Using PBE in VASP, we calculate the surface energy, mean nearest-neighbour distance and minimum direct gap for each of 9 films that contain gallium. The table shows the values.

| crystal | crystal structure | film | surface energy (J/m²) | mean nearest-neighbour distance (Å) | minimum direct gap (eV) |
|---|---|---|---|---|---|
| GaAlN2(11-20) | P3m1 | 9.5 Å | 1.902 | 1.88 | 2.2 |
| AlGa2N3(010) | Imm2 | 14.3 Å | 1.722 | 1.91 | 2.1 |
| Al2GaAsP2(010) | Imm2 | 3.9 Å | 0.601 | 2.33 | 2.0 |
| GaAlP2(11-20) | P3m1 | 7.8 Å | 0.721 | 2.34 | 1.9 |
| GaCuPCl(11-20) | R3m | 7.7 Å | 0.380 | 2.24 | 1.9 |
| Ga2SbP(100) | Pmn2_1 | 4.1 Å | 0.345 | 2.40 | 1.6 |
| AlGaIn2Sb4(11-20) | R3m | 4.6 Å | 0.318 | 2.72 | 1.3 |
| Al3GaAs3P(010) | Cm | 6.0 Å | 0.756 | 2.42 | 0.4 |
| Al3GaSb2P2(11-20) | R3m | 6.2 Å | 0.566 | 2.48 | 0.2 |

Of all entries, GaAlN2(11-20) shows the largest minimum direct gap (2.2 eV) and Al3GaSb2P2(11-20) the smallest minimum direct gap (0.2 eV). Crystals with a larger minimum direct gap mostly have a smaller mean nearest-neighbour distance. Al2GaAsP2(010) and GaCuPCl(11-20) go against this tendency. The minimum direct gap of Al2GaAsP2(010) is larger (2.0 eV against 1.9 eV), yet its mean nearest-neighbour distance is larger (2.33 Å against 2.24 Å). The mean minimum direct gap comes to 1.0 eV for the 3 crystals that contain antimony and to 1.8 eV for the others.